Overview of the calculated ionisation energy, band gap and electron affinity of films that contain oxygen

Listed below are the ionisation energy, band gap and electron affinity of 10 films that contain oxygen, as calculated with vdW-DF2 in SIESTA. The calculations were carried out on structures that had already been relaxed with PBEsol.

| crystal | crystal structure | film | ionisation energy (eV) | band gap (eV) | electron affinity (eV) |
|---|---|---|---|---|---|
| Mg5ZnO6(100) | C2/m | 6.3 Å | 5.26 | 3.25 | 2.003 |
| ZnCd2HgO4(11-20) | P3m1 | 6.9 Å | 5.93 | 0.81 | 5.115 |
| InGaZnO4(11-20) | R3m | 5.0 Å | 6.09 | 1.13 | 4.959 |
| ZrHfO4(001) | P2_1/c | 8.0 Å | 6.49 | 3.17 | 3.317 |
| CdSnO3(0001) | R-3 | 15.0 Å | 6.61 | 1.44 | 5.170 |
| MgGeO3(001) | C2/c | 5.1 Å | 6.83 | 2.73 | 4.105 |
| CaCdS2O8(010) | Amm2 | 3.5 Å | 7.48 | 3.07 | 4.420 |
| In2Ge2O7(110) | C2/m | 5.2 Å | 7.57 | 1.41 | 6.152 |
| LuVO4(001) | I4_1/a | 8.2 Å | 7.65 | 2.55 | 5.101 |
| YTaO4(010) | P2/c | 10.8 Å | 7.76 | 4.10 | 3.664 |

Across the table, a larger electron affinity mostly coincides with a smaller band gap. One deviation is seen for CdSnO3(0001) compared with InGaZnO4(11-20): the electron affinity is larger for CdSnO3(0001) (5.170 eV) than for InGaZnO4(11-20) (4.959 eV), whereas the band gap of CdSnO3(0001) (1.44 eV) is larger than that of InGaZnO4(11-20) (1.13 eV).

In the comparison of In2Ge2O7(110) with ZnCd2HgO4(11-20), a similar deviation is observed. The larger electron affinity is found for In2Ge2O7(110), with 6.152 eV against 5.115 eV, while the band gap of In2Ge2O7(110), 1.41 eV, is larger than the 0.81 eV calculated for ZnCd2HgO4(11-20). Values of the electron affinity range from 2.003 eV for Mg5ZnO6(100) to 6.152 eV for In2Ge2O7(110). For ZnCd2HgO4(11-20) and LuVO4(001), the electron affinity is almost identical (5.115 eV against 5.101 eV), whereas the band gap differs clearly (0.81 eV against 2.55 eV).